This table lists the density of states near the Fermi level and Fermi velocity of 7 crystals of two elements, as calculated with LDA in FLEUR MaX-R8.1. PBE+D3(BJ) was used beforehand to relax the crystal structures. Mean atomic masses in the table follow from the formulas and are not results of the calculations.

\begin{tabular}{lrrrr}
\hline
crystal & structure & DOS within 0.2 eV of the Fermi level (states/eV per atom) & mean Fermi velocity (×10⁵ m/s) & mean atomic mass (u) \\
\hline
BiI2 & I4/mmm & 0.584 & 5.3 & 154.26 \\
PtSb2 & P-3m1 & 0.514 & 10.0 & 146.20 \\
InSe & P6\_3/mmc & 0.509 & 6.0 & 96.90 \\
MoN & NiAs type & 0.463 & 7.0 & 54.98 \\
ZnSe & rock salt & 0.307 & 5.2 & 72.18 \\
WGe2 & I4/mmm & 0.297 & 4.7 & 109.70 \\
GaN & WC type & 0.289 & 4.9 & 41.87 \\
\hline
\end{tabular}

Where the density of states near the Fermi level is higher, the Fermi velocity tends to be higher too. Compared with MoN, BiI2 has the higher density of states near the Fermi level (0.584 states/eV per atom against 0.463 states/eV per atom), yet its Fermi velocity, at 5.3 ×10⁵ m/s against 7.0 ×10⁵ m/s, is lower. Fermi velocity ranges from 4.7 ×10⁵ m/s for WGe2 to 10.0 ×10⁵ m/s for PtSb2. Close in density of states near the Fermi level (0.514 states/eV per atom and 0.509 states/eV per atom), PtSb2 and InSe are clearly apart in Fermi velocity (10.0 ×10⁵ m/s and 6.0 ×10⁵ m/s).